We calculate the formation energy, mean nearest-neighbour distance, maximum zone-centre phonon frequency without LO shift and density of 12 crystals of three elements with PET-MAD-S 1.6, using UPET, and collect the values in the table below.

| crystal | structure | formation energy (eV/atom) | mean nearest-neighbour distance (Å) | max. phonon at Γ, no LO shift (cm⁻¹) | density (g/cm³) |
|---|---|---|---|---|---|
| LaAsTe3 | P2_1/m | -0.898 | 2.761 | 202 | 6.4 |
| Ta4NbC5 | R-3m | -0.726 | 2.228 | 610 | 13.1 |
| ZrWN | P3m1 | -0.669 | 2.181 | 519 | 11.5 |
| Ti2SiGe | Pmmm | -0.507 | 2.618 | 376 | 5.4 |
| MgZnI4 | I4_1/amd | -0.499 | 3.211 | 119 | 4.9 |
| KAu3S2 | C2/m | -0.405 | 2.466 | 366 | 7.2 |
| Pt2Bi3Sb | R-3 | -0.321 | 2.766 | 170 | 12.6 |
| Cu2BrCl | Amm2 | -0.319 | 2.540 | 202 | 5.6 |
| TaNbSi2 | Cmmm | -0.259 | 2.577 | 387 | 8.7 |
| NbAl4Mo | P2 | -0.215 | 2.651 | 375 | 5.2 |
| HgGeTe2 | R-3m | -0.040 | 2.996 | 149 | 8.0 |
| RuWGe2 | Heusler | 0.195 | 2.651 | 208 | 12.5 |

Where the maximum zone-centre phonon frequency without LO shift is higher, the mean nearest-neighbour distance is mostly smaller. Counter to this tendency, the mean nearest-neighbour distance of NbAl4Mo (2.651 Å) is larger than that of Cu2BrCl (2.540 Å), even though the maximum zone-centre phonon frequency without LO shift of NbAl4Mo is higher (375 cm⁻¹ vs 202 cm⁻¹). The comparison of Ti2SiGe with KAu3S2 gives another counterexample. Although Ti2SiGe has the higher maximum zone-centre phonon frequency without LO shift of the two (376 cm⁻¹ against 366 cm⁻¹), its mean nearest-neighbour distance is larger than that of KAu3S2, at 2.618 Å against 2.466 Å. MgZnI4 has the largest mean nearest-neighbour distance in the table, at 3.211 Å, and ZrWN the smallest, at 2.181 Å.